This table gives the minimum direct gaps of 10 crystals of four elements, as obtained from RPBE calculations carried out in GPAW. All structures were taken from an earlier relaxation with PBE. Unlike the other columns, the mean atomic mass does not come from the calculations but simply from the formula.

```
crystal              minimum direct gap (eV)  mean atomic mass (u)
Zr2HfGeSe8 (P-42m)                       0.4                 88.78
CuPbOF (P4/nmm)                          0.6                 76.44
Mg3ZnSe2S2 (I4/mmm)                      1.3                 45.04
YBe2N2Cl (P-6m2)                         1.5                 28.40
YGa2InO6 (Cm)                            2.1                 43.92
LaAl2BiO6 (P-3m1)                        2.6                 49.78
Li2TaVO6 (R3)                            2.8                 34.18
LuAlGa2O6 (R3)                           3.5                 43.74
La2LuScO6 (Pm)                           3.8                 59.37
Cs2RbYF6 (Fm-3m)                         6.5                 55.42
```

At the two ends of the range in minimum direct gap are Cs2RbYF6, with 6.5 eV, and Zr2HfGeSe8, with 0.4 eV. No clear trend links the mean atomic mass to the minimum direct gap in this table.